### A table of band gap and mean nearest-neighbour distance for crystals of space group Cm

The table below lists the band gap and mean nearest-neighbour distance of 6 crystals of space group Cm, all calculated with MS2 in GPAW 26.7.0.

| crystal | band gap (eV) | mean nearest-neighbour distance (Å) |
|---|---|---|
| Cd4TeSeS2 | 0.782 | 2.594 |
| Zn4TeSeS2 | 1.280 | 2.393 |
| Si7Ge8C | 0.000 | 2.281 |
| AlGaInSb2As | 0.669 | 2.574 |
| Si3Ge2SnC2 | 0.000 | 2.073 |
| Hg4TeSeS2 | 0.000 | 2.618 |

There is no clear link between the band gap and the mean nearest-neighbour distance among these crystals.